# Crystals that contain germanium, calculated minimum direct gap and mean nearest-neighbour distance

This table holds calculated minimum direct gap and mean nearest-neighbour distance of 15 crystals that contain germanium. Method: PBEsol, program: GPAW.

| crystal | structure | minimum direct gap (eV) | mean nearest-neighbour distance (Å) |
|---|---|---|---|
| CsGeI2Br | P4/mmm | 0.2 | 3.0694 |
| SiGeSnSe6 | P2 | 0.3 | 2.3532 |
| Si11Ge5 | Pm | 0.5 | 2.3726 |
| CsTlGe2Cl6 | P4/mmm | 0.5 | 2.7830 |
| SiGe | I2_12_12_1 | 0.6 | 2.3846 |
| GeTe | wurtzite | 0.7 | 2.8046 |
| CsGeI2Cl | Pmm2 | 0.7 | 2.8994 |
| Ge2SeS | Pmc2_1 | 0.8 | 2.4916 |
| CaGeSe3 | R3c | 1.0 | 2.4234 |
| MnGeO3 | R-3 | 1.0 | 1.9276 |
| Cd4GeS6 | Cc | 1.3 | 2.3807 |
| HfSiGeSnO8 | Pmmm | 1.4 | 1.9280 |
| ZrGeO4 | I-4m2 | 3.3 | 1.9333 |
| Zr2HfGeO8 | C222 | 3.7 | 1.9776 |
| GeF2 | P2_12_12_1 | 4.2 | 1.8957 |

The largest mean nearest-neighbour distance belongs to CsGeI2Br (3.0694 Å), the smallest to GeF2 (1.8957 Å). The minimum direct gap and the mean nearest-neighbour distance tend to move in opposite directions: a larger minimum direct gap mostly comes with a smaller mean nearest-neighbour distance. The trend fails for Ge2SeS against SiGeSnSe6. Minimum direct gap: 0.8 eV and 0.3 eV. Mean nearest-neighbour distance: 2.4916 Å and 2.3532 Å. So Ge2SeS has the larger minimum direct gap, yet its mean nearest-neighbour distance is larger.